For 10 sheets that contain selenium, the effective hole mass and effective electron mass listed in the table are results of calculations carried out with GPAW 26.7.0 at the PBE level. Before these calculations, all structures were relaxed using PBEsol.

```
crystal      hole mass (mₑ)  electron mass (mₑ)
As2Se3                0.380                 0.9
Hf2Pt2Se3S5           0.271                 0.7
PtSnSe2S2             0.379                 0.5
Ge2Sn2Se5S3           0.351                 0.4
HgSbSe2S              0.270                 0.2
ScSbSe3               0.385                 0.2
Al2GaIn3Se6           2.716                 0.2
AlGa2In3Se6           2.621                 0.2
Sc2Bi2Te5Se           0.287                 0.2
Hg2Sb2Se5S            0.246                 0.2
```

Hg2Sb2Se5S has the smallest effective hole mass in the table, 0.246 mₑ, whereas that of Al2GaIn3Se6, 2.716 mₑ, is the largest. No consistent connection between the effective hole mass and the effective electron mass emerges from these data.